**Calculated density, density of states near the Fermi level and mean nearest-neighbour distance across crystals that contain barium**

For 14 crystals that contain barium, we calculated density, density of states near the Fermi level and mean nearest-neighbour distance with PBEsol as implemented in GPAW, and the results are collected below. Unlike the other columns, the mean atomic mass needs no calculation, since the formula fixes it.

```
crystal	structure	density (g/cm³)	DOS within 0.2 eV of the Fermi level (states/eV per atom)	mean atomic mass (u)	mean nearest-neighbour distance (Å)
BaVS3	P6_3/mmc	4.5	0.72	56.89	2.55
Ba2CaOsO6	Fm-3m	6.9	0.51	60.10	2.15
BaCaAg2Si2	Pmm2	5.1	0.62	74.89	2.75
BaFeCoAs2	I-4m2	7.0	0.55	80.39	2.51
Ba2CuTeSe6	I4/m	5.6	0.24	93.96	2.69
BaPd2TeC	P4mm	7.9	0.40	97.96	2.51
BaZn	CsCl type	5.3	0.72	101.36	3.46
BaNbMnSb2	I-4m2	6.9	0.57	105.74	2.88
BaPt2B2	I4/mmm	10.6	0.28	109.82	2.41
BaZrIn6	P4/mmm	7.6	0.48	114.68	3.18
BaIn3	Cu3Au type	6.8	0.60	120.45	3.47
BaLaCd4	F-43m	7.6	0.68	120.98	3.20
Ba2Sb	I4/mmm	5.3	0.70	132.14	3.52
BaMnAu2	P4/mmm	11.0	0.67	146.55	2.94
```

As a rule, crystals with a higher mean atomic mass here also have a larger mean nearest-neighbour distance, though not every pair follows it. The tendency does not hold for BaPt2B2 and BaCaAg2Si2. The mean atomic mass is 109.82 u for BaPt2B2 and 74.89 u for BaCaAg2Si2, while the mean nearest-neighbour distance is 2.41 Å and 2.75 Å respectively, so the mean nearest-neighbour distance of BaPt2B2 is smaller. The same thing happens with BaMnAu2 and BaZn. Here BaMnAu2 has the higher mean atomic mass, 146.55 u against 101.36 u, yet its mean nearest-neighbour distance is smaller: 2.94 Å for BaMnAu2 and 3.46 Å for BaZn. The mean nearest-neighbour distance runs from 2.15 Å for Ba2CaOsO6 up to 3.52 Å for Ba2Sb.